The table below lists the defect formation energy and density of states near the Fermi level of 10 point defects in crystals that contain zirconium, all calculated with PBEsol in VASP.

| crystal | crystal structure | defect | defect formation energy (eV) | DOS within 0.4 eV of the Fermi level (states/eV per atom) |
|---|---|---|---|---|
| Zr2Hf3N5 | Immm | Hf vacancy (site 1 of 2), cell of 29 atoms | 2.88 | 0.264 |
| ZrHfAl4C5 | R3m | C interstitial, cell of 34 atoms | 2.75 | 0.127 |
| ZrN | NiAs type | N vacancy, +1.5% biaxial strain in the (0001) plane, cell of 35 atoms | −0.35 | 0.281 |
| Ba2ZrTaO6 | P4/mmm | Ba vacancy, cell of 29 atoms | 2.24 | 0.095 |
| ZrNbW2N4 | Pmm2 | N vacancy (next to 2 Nb, 3 W and 1 Zr), cell of 31 atoms | 1.80 | 0.301 |
| ZrHfN2 | P-6m2 | O interstitial, cell of 37 atoms | −0.71 | 0.248 |
| Zr3O | P6_322 | O vacancy, cell of 23 atoms | 0.09 | 0.738 |
| ZrNb3C4 | R-3m | Nb vacancy (site 1 of 2), cell of 31 atoms | 6.27 | 0.305 |
| ZrTiNbN3 | Imm2 | Zr-on-Ti antisite, cell of 30 atoms | −0.01 | 0.386 |
| ZrTiSi4 | Amm2 | Si vacancy (site 4 of 4), cell of 53 atoms | 1.68 | 0.277 |

There is no obvious trend linking density of states near the Fermi level to defect formation energy among these crystals. At the top stands the Nb vacancy in ZrNb3C4, whose defect formation energy of 6.27 eV is the highest in the table. At the other end lies the O interstitial in ZrHfN2, at −0.71 eV. These are neutral defects. Their energies are calculated for atoms exchanged with the pure elements.